# Density, density of states near the Fermi level and formation energy across crystals that contain copper

For 8 crystals that contain copper, I ran AM05 calculations in VASP 6.6.1 and collected the density, density of states near the Fermi level and formation energy in the table below. The mean atomic mass column needs no calculation, since it is fixed by the formula.

```
crystal	density (g/cm³)	DOS within 0.2 eV of the Fermi level (states/eV per atom)	formation energy (eV/atom)	mean atomic mass (u)
K2FeCuH6 (P4/mmm)	3.109	0.44	0.07	20.4
Al2Cu (I4/mcm)	4.509	0.34	-0.16	39.2
Al3Cu2Ru (P4/mmm)	6.568	0.20	-0.42	51.5
AlNiCu (P3m1)	6.859	0.54	-0.14	49.7
Ti3Cu4 (I4/mmm)	7.004	0.56	-0.13	56.8
LiGaNi3Cu3 (Amm2)	8.239	0.53	-0.11	55.4
In2Cu (I4/mcm)	8.473	0.37	-0.02	97.7
CoCu3 (R-3m)	9.369	0.69	0.08	62.4
```

There is a tendency for the density to be higher where the mean atomic mass is higher. Compare Al3Cu2Ru with AlNiCu: at 51.5 u against 49.7 u, the mean atomic mass of Al3Cu2Ru is higher, while its density of 6.568 g/cm³ is lower than the 6.859 g/cm³ of AlNiCu. The volume per atom explains why Al3Cu2Ru ends up less dense than AlNiCu despite its heavier atoms: 13.0 Å³ versus 12.0 Å³. With density equal to mean atomic mass over volume per atom, the larger volume decides the comparison. K2FeCuH6 sits at the low end with a density of 3.109 g/cm³, and CoCu3 at the high end with 9.369 g/cm³.